### Calculated minimum direct gaps of crystals of space group Cm that contain sulfur

For 6 crystals of space group Cm that contain sulfur, minimum direct gaps were computed with the unnamed code at the r2SCAN+rVV10 level and are collected below. Prior to these calculations, the geometries were relaxed using PBEsol. The mean atomic mass is not a calculated result but follows from the formula.

| crystal | minimum direct gap (eV) | mean atomic mass (u) |
|---|---|---|
| CdPbS2 | 1.63 | 96 |
| Zn5Se2S3 | 2.26 | 58 |
| Zn5Cd5Te8S2 | 0.71 | 99 |
| Mg2ZnHgS4 | 1.80 | 55 |
| ZnHgPb2S4 | 1.17 | 101 |
| ZnCd2HgS4 | 0.84 | 77 |

Among all entries, Zn5Se2S3 has the largest minimum direct gap at 2.26 eV, while Zn5Cd5Te8S2 has the smallest at 0.71 eV. Crystals with a larger minimum direct gap tend to have a lower mean atomic mass. Compared with ZnCd2HgS4, CdPbS2 has a larger minimum direct gap (1.63 eV versus 0.84 eV) and yet a higher mean atomic mass (96 u versus 77 u). The 3 crystals that contain cadmium have a mean minimum direct gap of 1.06 eV, the others 1.74 eV.